The table lists effective hole mass and band gap for 12 crystals that contain titanium, calculated with r2SCAN+rVV10 in VASP. Before these calculations, the structures were relaxed with PBEsol. Unlike the other columns, the mean atomic mass comes from the formula and was not calculated.

```
crystal       structure  hole mass (mₑ)  band gap (eV)  mean atomic mass (u)
HfTiPb2O6          P4mm           0.536           2.83                 73.68
Hf3TiO8            Immm           1.955           3.01                 59.28
Ti2GaTlS6          Pmm2           0.671           0.39                 56.22
Hf2TiSiO8          Imm2           1.761           2.71                 46.74
TiTeO4             Cmmm           1.654           0.92                 39.91
TiSnSe4O12          P-1           2.286           3.04                 37.47
CaTi2SnO6          Pmm2           1.216           2.10                 35.05
Li2La2Ti3O10     I4/mmm           1.435           2.52                 35.02
HfTiSi2O8          Imm2           1.663           2.29                 34.21
Ti2SiGeN4O2          P1           1.820           2.84                 28.45
TiSiC2              R3m           1.388           1.53                 24.99
TiSi3O8            Immm           1.414           2.24                 21.68
```

For the effective hole mass, the two ends of the table are HfTiPb2O6 at 0.536 mₑ and TiSnSe4O12 at 2.286 mₑ. The effective hole mass and the band gap tend to rise together: a larger effective hole mass usually comes with a larger band gap.

An exception appears with TiTeO4 (effective hole mass 1.654 mₑ, band gap 0.92 eV) and HfTiPb2O6 (effective hole mass 0.536 mₑ, band gap 2.83 eV): the crystal with the larger effective hole mass, TiTeO4, has the smaller band gap. With an effective hole mass of 1.654 mₑ for TiTeO4 and 1.663 mₑ for HfTiSi2O8, the two are close in effective hole mass. Their band gaps, 0.92 eV and 2.29 eV, are clearly apart. Not all of the crystals listed here are necessarily possible to make, and calculations of this kind cannot tell. Some exist only on paper.